Below are calculated outward shift of the neighbours, maximum shift of a host atom and defect formation energy for 16 point defects in crystals that contain titanium. The method throughout is r2SCAN, and the code is VASP 6.6.1.

```
crystal     crystal structure                                               defect  mean outward shift of neighbours (Å)  max. shift of a host atom (Å)  defect formation energy (eV)
Sr2TiNbO6              P4/mmm           O vacancy (next to 2 Nb), cell of 29 atoms                                  -0.1                          0.137                           6.7
ZrHfTiGeO8                I-4           O vacancy (next to 1 Ti), cell of 23 atoms                                  -0.1                          0.193                           6.2
SrCaTi2O6               I-42m            O vacancy (site 2 of 2), cell of 39 atoms                                   0.1                          0.104                           6.0
ZrTiCN                    R3m                         Ti vacancy, cell of 27 atoms                                   0.1                          0.152                           5.8
Hf2Ti2CN3              P4/mmm  N vacancy (next to 4 Hf and 2 Ti), cell of 31 atoms                                   0.1                          0.086                           4.0
HfTi3N4                  R-3m           Ti vacancy (site 2 of 2), cell of 31 atoms                                   0.1                          0.086                           3.4
HfTiSi3Ge                  Cm           Ti vacancy (site 2 of 2), cell of 23 atoms                                  -0.1                          0.106                           3.0
ZrHfTiN3                 P3m1                         Hf vacancy, cell of 23 atoms                                   0.1                          0.136                           2.7
HfTiNb2Si4                R3m           Nb vacancy (site 1 of 2), cell of 31 atoms                                  -0.2                          0.193                           2.2
TiSb2                  I4/mcm                         Ti vacancy, cell of 23 atoms                                   0.0                          0.092                           2.1
Na2Ti3Cl8                 R3m           Na vacancy (site 1 of 2), cell of 25 atoms                                   0.0                          0.050                           1.5
Ti3Ir                   Pm-3n                  Ti-on-Ir antisite, cell of 32 atoms                                   0.1                          0.075                           0.8
Ti2SiGe                  Pmmm                  Si-on-Ge antisite, cell of 32 atoms                                   0.0                          0.128                          -0.1
Zr2HfTiN4                Pmm2                  Zr-on-Ti antisite, cell of 32 atoms                                   0.0                          0.042                          -0.4
TiC                 rock salt                          C vacancy, cell of 31 atoms                                   0.1                          0.084                          -1.0
TiW                 CsCl type                   W-on-Ti antisite, cell of 32 atoms                                   0.0                          0.041                          -1.0
```

Where the defect formation energy is higher, the maximum shift of a host atom is usually larger too. Take the O vacancy in SrCaTi2O6 (defect formation energy 6.0 eV, maximum shift of a host atom 0.104 Å) and the Nb vacancy in HfTiNb2Si4 (defect formation energy 2.2 eV, maximum shift of a host atom 0.193 Å). The first has the higher defect formation energy, but its maximum shift of a host atom is smaller, which goes against the trend. For the 3 entries that contain oxygen, the mean maximum shift of a host atom comes to 0.145 Å. For all other entries it is 0.098 Å.

All defects here are neutral. Their energies refer to atoms exchanged with the pure elements.